The table lists the Fermi velocity and formation energy of 9 crystals of space group Fd-3m. All values were calculated with PBE in GPAW.

| crystal | mean Fermi velocity (×10⁵ m/s) | formation energy (eV/atom) |
|---|---|---|
| NaGe | 6.31 | 0.0435 |
| NaAg | 9.07 | -0.0260 |
| NaTl | 6.75 | -0.1249 |
| NaIn | 7.46 | -0.1591 |
| LiAl | 5.62 | -0.1869 |
| LiZn | 9.94 | -0.2109 |
| LiCd | 10.15 | -0.2640 |
| LiIn | 6.28 | -0.2819 |
| LiGa | 6.15 | -0.3155 |

Knowing the formation energy of a crystal here says little about its Fermi velocity. Along LiAl -0.1869 eV/atom, LiGa -0.3155 eV/atom, LiIn -0.2819 eV/atom, one element is replaced by the next one down its group. The formation energy follows no steady direction. Among the crystals, 4 contain sodium. Their mean formation energy is -0.0666 eV/atom, against -0.2518 eV/atom for the rest.